Below are the basal-plane product of resistivity and mean free path, Fermi velocity, basal-plane Drude plasma energy and lattice parameter c of 8 crystals of space group I4/mmm that contain tin. The values are results of r2SCAN calculations carried out with the unnamed code.

| crystal | basal-plane product of resistivity and mean free path (×10⁻¹⁶ Ω m²) | mean Fermi velocity (×10⁵ m/s) | basal-plane Drude plasma energy (eV) | c (Å) |
|---|---|---|---|---|
| Si3Sn | 4.0 | 14.2 | 14.698 | 6.95 |
| Cu3Sn | 9.3 | 10.3 | 7.803 | 7.54 |
| Ag3Sn | 10.7 | 9.6 | 7.243 | 8.40 |
| Pt2Sn | 11.0 | 10.9 | 7.052 | 7.39 |
| Pd3Sn | 13.5 | 8.5 | 5.702 | 7.62 |
| Ni3Sn | 12.8 | 4.1 | 4.391 | 7.05 |
| Zr3Sn | 12.9 | 3.5 | 4.136 | 9.55 |
| V2Sn | 13.2 | 3.4 | 3.851 | 8.89 |

Si3Sn has the highest Fermi velocity (14.2 ×10⁵ m/s) and V2Sn the lowest (3.4 ×10⁵ m/s). The basal-plane Drude plasma energy and the Fermi velocity tend to increase together: crystals with a higher basal-plane Drude plasma energy mostly have a higher Fermi velocity. One exception is Cu3Sn. Its basal-plane Drude plasma energy is higher than that of Pt2Sn (7.803 eV against 7.052 eV), but its Fermi velocity, 10.3 ×10⁵ m/s, is lower than that of Pt2Sn, 10.9 ×10⁵ m/s.